Calculated volume per atom, product of resistivity and mean free path and Drude plasma energy of crystals of space group P6/mmm

The following table gives calculated values for 10 crystals of space group P6/mmm. The volume per atom, product of resistivity and mean free path and Drude plasma energy were computed with PBE, and all runs were performed with VASP.

| crystal | volume per atom (Å³) | resistivity × mean free path (×10⁻¹⁶ Ω m²) | Drude plasma energy (eV) |
|---|---|---|---|
| TaC2 | 9.2 | 4.588 | 9.821 |
| AlP2 | 15.8 | 5.771 | 10.566 |
| ZrP2 | 16.5 | 6.873 | 7.919 |
| VB2 | 7.8 | 7.233 | 5.989 |
| AlB2 | 8.6 | 8.973 | 9.052 |
| LuB2 | 11.2 | 10.542 | 5.748 |
| YB2 | 12.1 | 11.520 | 5.195 |
| TaGa2 | 16.4 | 12.241 | 4.925 |
| BaRu2 | 26.0 | 14.003 | 4.104 |
| SrGa2 | 26.3 | 20.592 | 3.784 |

The table shows a tendency for the Drude plasma energy to decrease as the product of resistivity and mean free path increases, though not without exceptions. AlP2 and TaC2 form an exception: the larger product of resistivity and mean free path belongs to AlP2 (5.771 ×10⁻¹⁶ Ω m², compared with 4.588 ×10⁻¹⁶ Ω m²), whereas its Drude plasma energy (10.566 eV) is higher than that of TaC2 (9.821 eV). At the upper end of the range, SrGa2 reaches a product of resistivity and mean free path of 20.592 ×10⁻¹⁶ Ω m². At the lower end stands TaC2, with 4.588 ×10⁻¹⁶ Ω m².